The table below lists the band gaps of 15 crystals of space group Ima2, calculated with PBE in CP2K 2026.2. Each crystal structure was first relaxed with PBEsol, and the calculations were then performed on the relaxed structures. The mean atomic mass is determined by the formula and does not depend on the calculations. Band gaps calculated with PBE are usually smaller than measured ones.

```
crystal   band gap (eV)  mean atomic mass (u)
SnCN2             0.000                    40
CdCuGe            0.000                    83
NbAg3Se4          0.000                    92
GaAlAs2           0.910                    62
CO2               7.117                    15
MgZrN2            0.313                    36
TiSiC2            1.195                    25
In2TeS            0.000                    97
SrTaP2Br          0.000                    82
SrTaP2Cl          0.000                    73
SiGeSn            0.000                    73
ZrSnN2            1.438                    59
GeO2              3.647                    35
TiSnN2            1.035                    49
HfSnN2            1.584                    81
```

The band gap increases steadily along the series TiSnN2 1.035 eV, ZrSnN2 1.438 eV, HfSnN2 1.584 eV, in which a single element is replaced by the next one down its group. As the mean atomic mass becomes higher, the band gap mostly becomes smaller, with some exceptions.

The trend does not hold everywhere. Compare HfSnN2 and SnCN2, with a mean atomic mass of 81 u and 40 u respectively. Although HfSnN2 has the higher mean atomic mass, its band gap of 1.584 eV is larger than the 0.000 eV found for SnCN2. The 3 crystals that contain carbon have a mean band gap of 2.771 eV, compared with 0.744 eV for the others.